### Table of density and mean nearest-neighbour distance for crystals that contain rhodium

Using UPET and PET-OMAD-S, we calculated the density and mean nearest-neighbour distance of 15 crystals that contain rhodium, and the table that follows lists them for each crystal.

| crystal | structure | density (g/cm³) | mean nearest-neighbour distance (Å) |
|---|---|---|---|
| PtRhPb4 | I422 | 13.9 | 2.92 |
| RhPb2 | I4/mcm | 13.2 | 2.89 |
| Zr3Cu2Rh | Cmmm | 8.3 | 2.80 |
| NbRh3 | Cu3Au type | 11.7 | 2.72 |
| TaRh3 | Cu3Au type | 14.3 | 2.72 |
| RhMo | WC type | 11.6 | 2.71 |
| TiRh | CsCl type | 8.7 | 2.66 |
| V3Rh12Sb | Im-3m | 11.5 | 2.63 |
| RhRu | P2/m | 12.7 | 2.61 |
| Al2CuRh | Heusler | 7.0 | 2.57 |
| Li4AlGaRh2 | P-4m2 | 5.3 | 2.55 |
| Al6Cu2Rh | P2/m | 4.5 | 2.49 |
| Be2AlRh3 | P-3m1 | 8.6 | 2.42 |
| BeRh | CsCl type | 8.9 | 2.38 |
| RhS2 | Pa-3 | 6.1 | 2.28 |

The density ranges from 4.5 g/cm³ for Al6Cu2Rh up to 14.3 g/cm³ for TaRh3. Crystals with a higher density tend to have a larger mean nearest-neighbour distance as well. You can see an exception in RhRu and Zr3Cu2Rh: RhRu has the higher density of the two, 12.7 g/cm³ compared with 8.3 g/cm³, and still its mean nearest-neighbour distance (2.61 Å) is smaller than that of Zr3Cu2Rh (2.80 Å). A mean density of 6.3 g/cm³ is found for the 4 crystals that contain aluminium, against 11.0 g/cm³ for all the others.